Table of volume per atom and density for crystals that contain silicon

I have now computed volume per atom and density for 12 crystals that contain silicon with CHGNet 0.3.0, running the chgnet package, and the results are collected in the following table. The mean atomic mass in the table is not a calculated result. It follows directly from the formula of each crystal.

| crystal | structure | mean atomic mass (u) | volume per atom (Å³) | density (g/cm³) |
|---|---|---|---|---|
| FeCo2Si | Heusler | 50 | 11.1 | 7.5 |
| Si3Ge3N8 | Cc | 30 | 11.7 | 4.2 |
| NiSi | Pnma | 43 | 12.2 | 5.9 |
| Si2SnCO8 | C2 | 26 | 12.8 | 3.4 |
| TiVSi4 | P2/c | 35 | 13.4 | 4.4 |
| Ni2PdPtSi4 | Pm | 66 | 13.7 | 8.1 |
| SiO2 | P4_12_12 | 20 | 15.5 | 2.1 |
| SiO2 | Cc | 20 | 15.9 | 2.1 |
| SiGeO4 | P2_1 | 27 | 16.0 | 2.8 |
| ZrHfPdPtSi2 | Pmc2_1 | 105 | 16.5 | 10.5 |
| Si7C | P-43m | 26 | 17.2 | 2.5 |
| Si3Ge | P2_1/m | 39 | 21.3 | 3.1 |

Broadly, a crystal with a higher mean atomic mass also has a higher density in these results. The trend fails for Si3Ge and Si3Ge3N8. Si3Ge leads in mean atomic mass, 39 u to 30 u, and yet its density of 3.1 g/cm³ is lower than the 4.2 g/cm³ of Si3Ge3N8. Although the atoms of Si3Ge are heavier on average than those of Si3Ge3N8, Si3Ge has the lower density. This is because its volume per atom is 21.3 Å³, against 11.7 Å³ for Si3Ge3N8, and density is mean atomic mass over volume per atom.

These results do not establish that all of the crystals can be made. Some of them exist so far only on paper.